For 11 crystals that contain tin, the volume per atom and density of states near the Fermi level given in the table were obtained from PBE calculations performed with VASP 6.6.1. The mean atomic mass given in the table follows from the composition alone and does not depend on the calculations.

\begin{tabular}{lrrrr}
\hline
crystal & structure & volume per atom (Å³) & mean atomic mass (u) & DOS within 0.2 eV of the Fermi level (states/eV per atom) \\
\hline
Si2Ge5Sn3 & R3m & 26.7 & 77.54 & 0.1 \\
TiSnSO2 & P4/mmm & 15.4 & 46.13 & 0.1 \\
InCu6Sn & P4/mmm & 14.5 & 76.85 & 0.3 \\
InNiCuSn & Pmn2\_1 & 17.8 & 88.94 & 0.4 \\
Zn2AuSn2 & Ccc2 & 22.1 & 113.03 & 0.4 \\
CuSnTeSe & R3m & 23.6 & 97.21 & 0.4 \\
Y2GaSn2As & Amm2 & 24.2 & 93.31 & 0.4 \\
YGaSn & P-62m & 23.7 & 92.45 & 0.4 \\
Ca2ZnSn & Amm2 & 28.7 & 66.06 & 0.6 \\
CoCuSn & P6\_3/mmc & 14.5 & 80.40 & 0.7 \\
LaFePtSn2 & I-4m2 & 22.9 & 125.45 & 0.9 \\
\hline
\end{tabular}

Within this table, the mean atomic mass and the volume per atom show no clear relation to each other. With mean atomic masses of 77.54 u and 76.85 u, Si2Ge5Sn3 and InCu6Sn are nearly alike in this respect, whereas their volumes per atom, 26.7 Å³ and 14.5 Å³, are clearly not. PBE usually gives volumes slightly larger than measured ones, and hence densities that are slightly too low.